For this exercise we computed the electron affinity and ionisation energy of 7 sheets that contain germanium with HSE06, using VASP 6.6.1, and collected the results in the following table. Before these calculations, all structures were relaxed with a different method, PBE.

| crystal | electron affinity (eV) | ionisation energy (eV) |
|---|---|---|
| GeSnSe2S2 | 5.46 | 6.466 |
| Ge2AsP | 3.61 | 5.815 |
| Sc2GeTe4 | 4.16 | 5.690 |
| GeBi2Te4 | 4.21 | 5.566 |
| GeBiSbTe4 | 4.13 | 5.385 |
| GeSnBi4Te8 | 4.28 | 5.287 |
| GeSb2Te4 | 4.13 | 5.245 |

As for the ionisation energy, the two ends of the range are marked by GeSnSe2S2 with 6.466 eV and by GeSb2Te4 with 5.245 eV. The electron affinity and the ionisation energy do not appear to be related in any clear way for these crystals. Averaged over the 3 crystals that contain bismuth, the ionisation energy comes to 5.413 eV, compared with 5.804 eV for the rest of the table.